Below you find the band gaps of 17 crystals of two elements. None of these values were measured. They were calculated with G0W0@PBE in ABINIT 10.8.3. Before these calculations, the structures were relaxed. The method used for that step was r2SCAN. One column is different from the others. The mean atomic mass comes from the formula, not from the calculations.

| crystal | structure | band gap (eV) | mean atomic mass (u) |
|---|---|---|---|
| RbCl | rock salt | 7.828 | 60 |
| MgO | rock salt | 7.346 | 20 |
| CaBr2 | rutile | 6.619 | 67 |
| CsI | rock salt | 5.867 | 130 |
| ZrO2 | fluorite | 4.776 | 41 |
| SrS | rock salt | 4.077 | 60 |
| MgTe | wurtzite | 3.713 | 76 |
| PbBr2 | rutile | 3.633 | 122 |
| GaP | wurtzite | 2.019 | 50 |
| ZnTe | zinc blende | 1.918 | 96 |
| AgBr | rock salt | 1.816 | 94 |
| HgSe | P3_121 | 1.704 | 140 |
| Rb3Sb | Fm-3m | 1.112 | 95 |
| HgTe | P3_121 | 1.043 | 164 |
| Si3Ge | P-4m2 | 0.854 | 39 |
| SiGe3 | P-4m2 | 0.715 | 61 |
| Si3Sn | P-4m2 | 0.657 | 51 |

The band gap is largest for RbCl. Its value is 7.828 eV. The band gap is smallest for Si3Sn. Its value is 0.657 eV. Does the band gap depend on the mean atomic mass here? The table gives no clear sign of it. Let us compare averages. The 3 crystals that contain silicon have a mean band gap of 0.742 eV. The rest have a mean band gap of 3.819 eV.